Crystals of space group Immm: shear modulus, volume per atom and formation energy

For 13 crystals of space group Immm, the shear modulus, volume per atom and formation energy were calculated with MACE-MPA-0 using MACE, and the results are collected in the table below.

```
crystal	shear modulus (GPa)	volume per atom (Å³)	formation energy (eV/atom)
Ta2VC3	187.7	10.56	-0.569
Si2GeSnO8	138.5	9.56	-2.197
LuSc2N3	158.7	12.18	-1.937
WB4	193.1	8.64	-0.053
Hf2TeN2	39.7	18.90	-1.507
Zr3HfO8	90.0	13.18	-3.539
Ca2ZnO3	41.3	12.76	-2.502
Mg3Ag	15.6	20.39	-0.106
La3Sn2N3O4	62.0	14.78	-1.778
Co2Rh	104.0	12.31	0.061
Y3Sb2P	42.3	27.45	-1.284
La3Si2N3O4	96.7	12.10	-2.320
La3Ge2N3O4	78.7	13.06	-1.903
```

The shear modulus ranges from 15.6 GPa for Mg3Ag up to 193.1 GPa for WB4. The volume per atom and the shear modulus broadly move in opposite directions: entries whose volume per atom is larger mostly have a shear modulus that is lower.

One departure from the trend involves Zr3HfO8 and Ca2ZnO3. The volume per atom is 13.18 Å³ for Zr3HfO8 and 12.76 Å³ for Ca2ZnO3, whereas the shear modulus is 90.0 GPa and 41.3 GPa respectively, so the shear modulus of Zr3HfO8 is higher despite its larger volume per atom. Y3Sb2P and Hf2TeN2 also run against the tendency, in that the larger volume per atom belongs to Y3Sb2P (27.45 Å³, against 18.90 Å³ for Hf2TeN2), while the shear modulus of Y3Sb2P, 42.3 GPa, is higher than the 39.7 GPa found for Hf2TeN2. The shear modulus decreases steadily through the series La3Si2N3O4 96.7 GPa, La3Ge2N3O4 78.7 GPa, La3Sn2N3O4 62.0 GPa, which differs only in one element taken from successive rows of the same group.